**Boron interstitials, calculated maximum atomic spin moment, defect formation energy and density of states near the Fermi level**

For 12 boron interstitials, the maximum atomic spin moment, defect formation energy and density of states near the Fermi level below were calculated with PBE using VASP.

```
crystal	crystal structure	defect	max. spin moment of an atom (μB)	defect formation energy (eV)	DOS within 0.4 eV of the Fermi level (states/eV per atom)
Ni	I4/mmm	B interstitial, +1.5% biaxial strain in the (001) plane, cell of 28 atoms	0.66	0.15	1.486
Ni3Pt	Cu3Au type	B interstitial, cell of 33 atoms	0.66	-0.14	1.469
Fe	I4/mmm	B interstitial, cell of 33 atoms	1.82	0.52	1.232
Co23B6	Fm-3m	B interstitial, cell of 30 atoms	1.91	0.83	1.083
VPt3	Cu3Au type	B interstitial, cell of 33 atoms	1.60	0.91	0.982
Ta4Co2N	Fd-3m	B interstitial, cell of 29 atoms	0.69	0.65	0.901
Co2Si	Pnma	B interstitial, cell of 25 atoms	0.51	1.39	0.841
TiCoGe	P-62m	B interstitial, cell of 28 atoms	0.54	1.55	0.809
Co3W	Cu3Au type	B interstitial, cell of 33 atoms	0.23	0.03	0.784
FeB	Pnma	B interstitial, cell of 33 atoms	1.42	3.42	0.759
FeSi2	P4/mmm	B interstitial, cell of 25 atoms	0.20	2.65	0.440
MnB2	P6/mmm	B interstitial, cell of 25 atoms	2.29	4.08	0.358
```

Where the defect formation energy is higher, the density of states near the Fermi level is mostly lower. The B interstitial in Co23B6 is an exception: its defect formation energy is higher than that of the B interstitial in Co3W (0.83 eV against 0.03 eV), yet its density of states near the Fermi level is higher (1.083 states/eV per atom against 0.784 states/eV per atom). The density of states near the Fermi level ranges from 0.358 states/eV per atom for the B interstitial in MnB2 to 1.486 states/eV per atom for the B interstitial in Ni.

Defect energies are for neutral defects, with atoms exchanged with the pure elements.